The table below gives the Drude plasma energy and product of resistivity and mean free path of 6 crystals that contain magnesium, calculated with PBE in FLEUR. Prior to these calculations, all structures had been relaxed using PBEsol. Unlike the other columns, the mean atomic mass is taken from the formula rather than from the calculations.

<table>
<tr><th>crystal</th><th>Drude plasma energy (eV)</th><th>mean atomic mass (u)</th><th>resistivity × mean free path (×10⁻¹⁶ Ω m²)</th></tr>
<tr><td>YMg</td><td>3.8</td><td>56.6</td><td>11.081</td></tr>
<tr><td>MgPd</td><td>7.6</td><td>65.4</td><td>7.999</td></tr>
<tr><td>MgAg</td><td>8.5</td><td>66.1</td><td>9.100</td></tr>
<tr><td>LaMg</td><td>3.8</td><td>81.6</td><td>14.333</td></tr>
<tr><td>LuMg</td><td>4.7</td><td>99.6</td><td>10.153</td></tr>
<tr><td>MgAu</td><td>8.8</td><td>110.6</td><td>8.754</td></tr>
</table>

As a rule, though not without exceptions, the crystals with a larger product of resistivity and mean free path are those with a lower Drude plasma energy. An exception is MgAg compared with MgPd: although the product of resistivity and mean free path of MgAg is larger (9.100 ×10⁻¹⁶ Ω m² against 7.999 ×10⁻¹⁶ Ω m²), its Drude plasma energy is higher (8.5 eV against 7.6 eV).